### Results for films that contain copper: work function and maximum atomic spin moment

For 7 films that contain copper, the work function and maximum atomic spin moment were calculated with LDA, using SIESTA. The results are given in the table below.

```
crystal         crystal structure                     film  work function (eV)  max. spin moment of an atom (μB)
FeCu3(110)                      –  10 Å, Fe at the surface                3.84                               2.9
NiCu(11-20)                     –   7 Å, Cu at the surface                4.51                               0.5
CoCu(11-20)               WC type                    4.9 Å                4.55                               1.7
NiCu2Ag(001)                    –   9 Å, Ni at the surface                4.69                               0.0
Fe3Ni5Cu2(110)                  –   9 Å, Cu at the surface                4.76                               2.6
Co3Cu2(0001)                    –  10 Å, Cu at the surface                5.18                               1.5
Co2Cu5(0001)                    –  14 Å, Co at the surface                5.28                               1.6
```

Of the crystals in the table, Co2Cu5(0001) has the largest work function, at 5.28 eV, and FeCu3(110) has the smallest, at 3.84 eV. No consistent pattern links the work function to the maximum atomic spin moment here.